We calculated the minimum direct gaps of 19 crystals that contain titanium with PBEsol+U, using SIESTA 5.4.2. The results are shown in the table below. These calculations did not relax the structures themselves. The structures had already been relaxed with r2SCAN. We should keep in mind that the mean atomic mass is not a calculated result. It is simply read off from the formula.

| crystal | mean atomic mass (u) | minimum direct gap (eV) |
|---|---|---|
| Li4TiCO6 (C2) | 15.3 | 4.482 |
| Mg4HfTiO8 (P222_1) | 32.3 | 3.934 |
| Ca2TiSnO6 (Fm-3m) | 34.3 | 3.411 |
| ZrTi3O8 (P2) | 30.2 | 3.065 |
| Ba2TiSnO6 (Fm-3m) | 53.7 | 2.784 |
| Sr2HfTiO6 (Fm-3m) | 49.8 | 2.709 |
| HfTiGe2O6 (I4mm) | 46.8 | 2.662 |
| Ba3HfTi2O9 (Amm2) | 55.3 | 2.643 |
| Ba3ZrTi2O9 (Amm2) | 49.5 | 2.574 |
| Sr2ZrTiO6 (P4/mmm) | 41.0 | 2.530 |
| LaTiAlPbO6 (P4_2/mmc) | 51.7 | 2.503 |
| ZrTiSn2O6 (R3m) | 47.3 | 2.324 |
| Ba2SrTi3O9 (Cmmm) | 43.3 | 2.315 |
| SrCaTi2O6 (P4/mmm) | 31.9 | 2.301 |
| BaCaTi2O6 (P4/mmm) | 36.9 | 2.230 |
| SrTiO3 (I4/mcm) | 36.7 | 2.164 |
| BaTi2PbO6 (Amm2) | 53.6 | 2.159 |
| Ti2N2O (I4/mmm) | 27.9 | 1.470 |
| Mg2ZrTiO6 (P4/mmm) | 28.4 | 0.946 |

Among these crystals, the minimum direct gap is largest for Li4TiCO6, where it reaches 4.482 eV. It is smallest for Mg2ZrTiO6, at 0.946 eV. The mean atomic mass and the minimum direct gap show no clear connection in these results.